### Table of outward shift of the neighbours, defect formation energy and maximum shift of a host atom for point defects in crystals that contain nitrogen

We calculated the outward shift of the neighbours, defect formation energy and maximum shift of a host atom of 10 point defects in crystals that contain nitrogen with PET-OMat-S as implemented in UPET 0.3.1, and the values are collected in the table.

\begin{tabular}{lrrrrr}
\hline
crystal & crystal structure & defect & mean outward shift of neighbours (Å) & defect formation energy (eV) & max. shift of a host atom (Å) \\
\hline
AlGa3P2N2 & Cm & Ga vacancy (next to 2 N), cell of 31 atoms & 0.268 & 3.4 & 0.60 \\
Ga2AsN & P3m1 & Ga vacancy (3-fold site), cell of 35 atoms & 0.499 & 1.2 & 0.50 \\
GaInN2 & P3m1 & N vacancy (next to 3 Ga and 1 In), cell of 35 atoms & 0.044 & 2.0 & 0.34 \\
GaN & wurtzite & Ga-on-N antisite, +0.75\% biaxial strain in the (0001) plane, cell of 36 atoms & 0.296 & 7.4 & 0.32 \\
Al2B3N5 & Cm & N vacancy (site 1 of 5), cell of 29 atoms & 0.164 & 4.3 & 0.27 \\
YAlGa4N6 & Cm & Ga vacancy (site 2 of 2), cell of 35 atoms & 0.119 & 7.2 & 0.23 \\
ScInN2 & C2/m & Sc vacancy (site 2 of 2), cell of 23 atoms & 0.158 & 8.7 & 0.16 \\
Ti2InN3 & P-3m1 & In-on-Ti antisite, cell of 24 atoms & 0.068 & 5.4 & 0.09 \\
Ti3CN2 & P-3m1 & Ti vacancy (next to 6 N), cell of 23 atoms & 0.073 & 4.0 & 0.07 \\
TiMoN2 & P-6m2 & N vacancy, cell of 35 atoms & 0.010 & 2.7 & 0.03 \\
\hline
\end{tabular}

The outward shift of the neighbours ranged from 0.010 Å for the N vacancy in TiMoN2 to 0.499 Å for the Ga vacancy in Ga2AsN. On the whole, the maximum shift of a host atom and the outward shift of the neighbours rose together: crystals whose maximum shift of a host atom was larger mostly also had a larger outward shift of the neighbours. For the N vacancy in GaInN2 and the Sc vacancy in ScInN2, the relation was reversed: the N vacancy in GaInN2 had the larger maximum shift of a host atom (0.34 Å, compared with 0.16 Å), yet its outward shift of the neighbours (0.044 Å) was smaller than that of the Sc vacancy in ScInN2 (0.158 Å).

All defects were neutral, and their energies refer to atoms exchanged with the pure elements.